# Maximum zone-centre phonon frequency without LO shift and Fermi velocity of crystals with the antifluorite structure

The table lists maximum zone-centre phonon frequency without LO shift and Fermi velocity for 6 crystals with the antifluorite structure. All values were calculated with HISS in the unnamed plane-wave code.

```json
[
  {"crystal": "Al2Co", "max. phonon at Γ, no LO shift (cm⁻¹)": 341, "mean Fermi velocity (×10⁵ m/s)": 8.11},
  {"crystal": "Zn2Si", "max. phonon at Γ, no LO shift (cm⁻¹)": 237, "mean Fermi velocity (×10⁵ m/s)": 10.53},
  {"crystal": "In2Rh", "max. phonon at Γ, no LO shift (cm⁻¹)": 168, "mean Fermi velocity (×10⁵ m/s)": 11.33},
  {"crystal": "In2Pd", "max. phonon at Γ, no LO shift (cm⁻¹)": 153, "mean Fermi velocity (×10⁵ m/s)": 14.24},
  {"crystal": "In2Ag", "max. phonon at Γ, no LO shift (cm⁻¹)": 128, "mean Fermi velocity (×10⁵ m/s)": 15.21},
  {"crystal": "In2Au", "max. phonon at Γ, no LO shift (cm⁻¹)": 122, "mean Fermi velocity (×10⁵ m/s)": 14.21}
]
```

Sorting by maximum zone-centre phonon frequency without LO shift gives a rough picture of the Fermi velocity. Crystals with a higher maximum zone-centre phonon frequency without LO shift mostly have a lower Fermi velocity. In2Pd and In2Au are an example of an exception. Although the maximum zone-centre phonon frequency without LO shift of In2Pd is higher, at 153 cm⁻¹ against 122 cm⁻¹, its Fermi velocity is higher, at 14.24 ×10⁵ m/s against 14.21 ×10⁵ m/s. The Fermi velocity ranges from 8.11 ×10⁵ m/s for Al2Co to 15.21 ×10⁵ m/s for In2Ag.